Effective electron mass and band gap of crystals that contain nitrogen

The table below lists the effective electron mass and band gap of 7 crystals that contain nitrogen, all calculated with PBE+D3 in GPAW. The structures used here were relaxed beforehand with PBE.

| crystal | electron mass (mₑ) | band gap (eV) |
|---|---|---|
| Ga3AlN4 (Pm) | 0.200 | 2.310 |
| SiGe3N4O2 (P1) | 0.385 | 3.063 |
| Ga3InN4 (Pm) | 0.107 | 0.875 |
| Ga2InN3 (P6_3mc) | 0.078 | 0.483 |
| Al2Ga3InN6 (P3m1) | 0.190 | 1.068 |
| Ge3N4 (P31c) | 0.237 | 1.958 |
| Si3N4 (P31c) | 0.705 | 4.682 |

Of all the crystals listed, Si3N4 has the largest band gap, 4.682 eV, while Ga2InN3 has the smallest, 0.483 eV. Comparing the columns, crystals with a larger effective electron mass mostly have a larger band gap as well. A departure from this is found for Ge3N4 and Ga3AlN4. Although the effective electron mass of Ge3N4 is larger (0.237 mₑ versus 0.200 mₑ), its band gap is smaller (1.958 eV versus 2.310 eV). Among the crystals, 3 contain indium. Their band gap averages 0.809 eV, and that of the other crystals averages 3.003 eV.